# Defect formation energy, outward shift of the neighbours and maximum shift of a host atom of hafnium vacancies

Each row is one of 9 hafnium vacancies, and the columns give its defect formation energy, outward shift of the neighbours and maximum shift of a host atom as calculated with SevenNet-l3i5 using SevenNet.

| crystal | crystal structure | defect | defect formation energy (eV) | mean outward shift of neighbours (Å) | max. shift of a host atom (Å) |
|---|---|---|---|---|---|
| Hf3GeO8 | P-43m | Hf vacancy, cell of 23 atoms | 16.86 | 0.182 | 0.2 |
| HfB2 | P6/mmm | Hf vacancy, cell of 23 atoms | 1.11 | -0.002 | 0.0 |
| HfTiPb2O6 | P4mm | Hf vacancy, cell of 39 atoms | 13.14 | 0.160 | 1.7 |
| HfSiO4 | Cmmm | Hf vacancy, cell of 23 atoms | 12.69 | 0.172 | 0.4 |
| ZrHf3O8 | P1 | Hf vacancy (site 1 of 3), cell of 23 atoms | 15.99 | 0.265 | 0.8 |
| ZrHfO4 | Pc | Hf vacancy, cell of 23 atoms | 15.87 | 0.281 | 0.9 |
| Hf3CN2 | Immm | Hf vacancy (site 1 of 2), cell of 29 atoms | 3.66 | 0.139 | 0.2 |
| Hf3TiC4 | R-3m | Hf vacancy (site 1 of 2), cell of 31 atoms | 8.29 | 0.078 | 0.1 |
| Hf4Al2CN | P-3m1 | Hf vacancy (next to 3 N), cell of 31 atoms | 3.06 | 0.093 | 0.1 |

In most cases a crystal with a larger outward shift of the neighbours than another also has a higher defect formation energy. Not every pair follows this. For the Hf vacancy in ZrHfO4 and the Hf vacancy in Hf3GeO8 the outward shift of the neighbours is 0.281 Å and 0.182 Å, and the defect formation energy is 15.87 eV and 16.86 eV, so the Hf vacancy in ZrHfO4 has the larger outward shift of the neighbours but the lower defect formation energy. The 5 crystals that contain oxygen have a mean outward shift of the neighbours of 0.212 Å, the others one of 0.077 Å. These are neutral defects, and their energies refer to exchange of atoms with the pure elements.